### Crystals of space group P2_13: linear thermal expansion coefficient at 300 K, minimum direct gap and bulk modulus

The following table gives calculated values for the linear thermal expansion coefficient at 300 K, minimum direct gap and bulk modulus of 8 crystals of space group P2_13. All values come from PBEsol calculations performed in VASP.

```
crystal  linear thermal expansion at 300 K (×10⁻⁶/K)  minimum direct gap (eV)  bulk modulus (GPa)
SnSO                                               9                     0.35              108.34
CoSbS                                              8                     0.70              135.56
IrSbTe                                             6                     1.05              140.21
ZrSO                                               5                     3.04              143.85
IrSbSe                                             6                     1.35              150.62
TiSO                                               6                     1.64              154.08
HfSO                                               5                     3.46              154.24
OsSi                                               4                     0.56              233.62
```

At the upper end of the range of bulk moduli stands OsSi with 233.62 GPa, and at the lower end SnSO with 108.34 GPa. As a rule, those crystals whose linear thermal expansion coefficient at 300 K is larger have a bulk modulus that is lower. Not every pair follows the trend. TiSO, whose linear thermal expansion coefficient at 300 K is larger than that of ZrSO (6 ×10⁻⁶/K versus 5 ×10⁻⁶/K), has a bulk modulus of 154.08 GPa, which is higher than the 143.85 GPa found for ZrSO. The 5 crystals that contain sulfur have a mean bulk modulus of 139.21 GPa, compared with 174.82 GPa for the others.